Magnesium-doped crystals: calculated density of states near the Fermi level and substitution energy

Each row of the table below is one of 12 magnesium-doped crystals. The columns give the density of states near the Fermi level and substitution energy, which we calculated with PBEsol in Quantum ESPRESSO.

| crystal | crystal structure | defect | DOS within 0.4 eV of the Fermi level (states/eV per atom) | substitution energy (eV) |
|---|---|---|---|---|
| WN | WC type | Mg-doped, cell of 36 atoms | 0.46 | -2.754 |
| Au | bcc | Mg-doped, cell of 32 atoms | 0.28 | -1.469 |
| Ga4PN3 | P3m1 | Mg-doped, cell of 32 atoms | 0.06 | -1.217 |
| LiGa2Pt | Heusler | Mg-doped, cell of 32 atoms | 0.24 | -0.191 |
| In | I4/mmm | Mg-doped, cell of 27 atoms | 0.44 | -0.168 |
| LiVO2 | P4/mmm | Mg-doped, cell of 32 atoms | 0.52 | -0.036 |
| Ni | fcc | Mg-doped, cell of 27 atoms | 1.44 | 0.061 |
| Na3In2Ag | Fd-3m | Mg-doped, cell of 24 atoms | 0.35 | 0.089 |
| Al2In2PN3 | Pmm2 | Mg-doped, cell of 32 atoms | 0.10 | 0.421 |
| TiTaMo2 | Heusler | Mg-doped, cell of 32 atoms | 1.04 | 1.753 |
| Ti2PtIrSi4 | Pm | Mg-doped, cell of 32 atoms | 0.45 | 1.819 |
| TiTa3C4 | P4/mmm | Mg-doped, cell of 32 atoms | 0.27 | 2.964 |

Of all the crystals, Mg-doped TiTa3C4 had the highest substitution energy (2.964 eV), while Mg-doped WN had the lowest (-2.754 eV). We also compared the density of states near the Fermi level with the substitution energy, but in this table the two showed no clear relation. Averaged over the 3 crystals that contain titanium, the substitution energy was 2.179 eV. Averaged over the others, it was -0.585 eV.

Each defect was neutral, and each defect energy was taken relative to the pure elements with which atoms were exchanged.